**Table of density of states near the Fermi level, maximum shift of a host atom and defect formation energy for aluminium vacancies in crystals that contain nickel**

For 6 aluminium vacancies in crystals that contain nickel, we calculated the density of states near the Fermi level, maximum shift of a host atom and defect formation energy with r2SCAN, using VASP 6.6.1. The results are collected in the table below.

```
crystal     crystal structure                                                      defect  DOS within 0.4 eV of the Fermi level (states/eV per atom)  max. shift of a host atom (Å)  defect formation energy (eV)
AlNi3              Cu3Au type                                Al vacancy, cell of 31 atoms                                                        0.7                          0.035                           2.0
Al3NiRh2                P-3m1                  Al vacancy (8-fold site), cell of 35 atoms                                                        0.5                          0.038                           2.3
Al4NiRhRu2               Pmm2  Al vacancy (next to 6 Al, 2 Rh and 6 Ru), cell of 31 atoms                                                        0.5                          0.066                           4.5
Al2Ni               CdI2 type                                Al vacancy, cell of 26 atoms                                                        0.4                          0.051                           1.3
Al4Ni3Pt               P4/mmm                 Al vacancy (13-fold site), cell of 31 atoms                                                        0.4                          0.086                           1.9
Al5Ni2               P6_3/mmc        Al vacancy (next to 6 Al and 6 Ni), cell of 27 atoms                                                        0.3                          0.174                           0.4
```

As a rule, the density of states near the Fermi level tends to be lower where the maximum shift of a host atom is larger. Against the tendency, the density of states near the Fermi level of the Al vacancy in Al4NiRhRu2 is higher than that of the Al vacancy in Al2Ni (0.5 states/eV per atom against 0.4 states/eV per atom), even though the Al vacancy in Al4NiRhRu2 has the larger maximum shift of a host atom (0.066 Å against 0.051 Å). The largest maximum shift of a host atom belongs to the Al vacancy in Al5Ni2, at 0.174 Å. The smallest belongs to the Al vacancy in AlNi3, at 0.035 Å. Only neutral defects are considered, and any atom added or removed is exchanged with its pure element.